For 13 films that contain oxygen, the electron affinity, ionisation energy and band gap were calculated with PW91, using VASP, and are listed below. Before these calculations, all structures had been relaxed with PBEsol.

| crystal | crystal structure | film | electron affinity (eV) | ionisation energy (eV) | band gap (eV) |
|---|---|---|---|---|---|
| MgZr2O5(001) | Cmcm | 15.6 Å | 1.6 | 5.403 | 3.8 |
| Ta2O5(010) | Cmmm | 13.0 Å | 4.7 | 5.648 | 0.9 |
| ZnO(10-10) | wurtzite | 8.4 Å | 4.8 | 5.826 | 1.1 |
| ZrHfO4(010) | P2_1/m | 7.1 Å | 2.3 | 5.857 | 3.5 |
| HfTiO4(100) | C2/m | 5.0 Å | 3.7 | 5.993 | 2.3 |
| Sc2O3(100) | C2/m | 22.6 Å | 2.8 | 6.563 | 3.8 |
| BeO(10-10) | wurtzite | 18.7 Å | 1.4 | 7.144 | 5.7 |
| SnSiO4(100) | P-42_1m | 8.9 Å | 5.7 | 7.681 | 2.0 |
| TiO2(100) | rutile | 11.5 Å | 5.6 | 7.697 | 2.1 |
| HfSiO4(110) | I4_1/amd | 7.0 Å | 3.6 | 7.916 | 4.3 |
| SnO2(100) | rutile | 7.2 Å | 6.3 | 8.030 | 1.7 |
| SiO2(001) | P4_12_12 | 7.0 Å | 4.5 | 8.132 | 3.6 |
| GeSnO4(010) | P2_1/c | 4.6 Å | 6.2 | 8.237 | 2.1 |

As a tendency, the crystals with the larger electron affinities have the smaller band gaps. The tendency does not hold for GeSnO4(010) compared with Ta2O5(010). Although the electron affinity of GeSnO4(010) is larger, at 6.2 eV against 4.7 eV, its band gap of 2.1 eV is larger than the 0.9 eV of Ta2O5(010). The band gap ranges from 0.9 eV for Ta2O5(010) to 5.7 eV for BeO(10-10).